We calculated the density and volume per atom of 14 crystals that contain vanadium with PBE as implemented in VASP, and the table that follows reports the values obtained. The column giving the mean atomic mass is determined by the formula of each crystal rather than by the calculations. Measured volumes are usually slightly smaller than those from PBE, so the densities computed here are likely slightly too low.

<table>
<tr><th>crystal</th><th>structure</th><th>mean atomic mass (u)</th><th>density (g/cm³)</th><th>volume per atom (Å³)</th></tr>
<tr><td>V2CoNiSi8</td><td>C2/m</td><td>37.02</td><td>4.36</td><td>14.10</td></tr>
<tr><td>HfVO4</td><td>Pmc2_1</td><td>48.90</td><td>4.50</td><td>18.03</td></tr>
<tr><td>ZrTi2VO8</td><td>Cmm2</td><td>30.49</td><td>4.54</td><td>11.14</td></tr>
<tr><td>V2NiS4</td><td>C2/m</td><td>41.26</td><td>4.63</td><td>14.81</td></tr>
<tr><td>ZrVSi2</td><td>Pmmm</td><td>49.58</td><td>5.28</td><td>15.59</td></tr>
<tr><td>VB</td><td>Cmcm</td><td>30.88</td><td>5.64</td><td>9.09</td></tr>
<tr><td>VCrSe2</td><td>C2/m</td><td>65.22</td><td>5.99</td><td>18.09</td></tr>
<tr><td>V4AlTe8</td><td>F-43m</td><td>96.27</td><td>6.04</td><td>26.47</td></tr>
<tr><td>V2FeSi</td><td>Heusler</td><td>46.45</td><td>6.11</td><td>12.62</td></tr>
<tr><td>Ti2V3MoN6</td><td>P3m1</td><td>35.71</td><td>6.40</td><td>9.26</td></tr>
<tr><td>ZrNb2V3N6</td><td>P3m1</td><td>42.83</td><td>7.17</td><td>9.92</td></tr>
<tr><td>ScVMo2</td><td>P2/m</td><td>71.95</td><td>7.33</td><td>16.29</td></tr>
<tr><td>VTlSnC</td><td>P3m1</td><td>96.51</td><td>7.71</td><td>20.79</td></tr>
<tr><td>TiNbVCo9</td><td>P4mm</td><td>60.18</td><td>8.77</td><td>11.39</td></tr>
</table>

As a rule, though not without exceptions, the crystals with a larger volume per atom are also those with a higher mean atomic mass. Not all crystals follow the trend, as V2NiS4 and TiNbVCo9 show. The volume per atom is larger for V2NiS4 (14.81 Å³ versus 11.39 Å³), but the mean atomic mass of V2NiS4, 41.26 u, is lower than that of TiNbVCo9, 60.18 u. The 3 crystals that contain titanium have a mean volume per atom of 10.60 Å³, while the remaining crystals average 15.98 Å³. The volume per atom of V4AlTe8, 26.47 Å³, is the largest in the set, whereas that of VB, 9.09 Å³, is the smallest.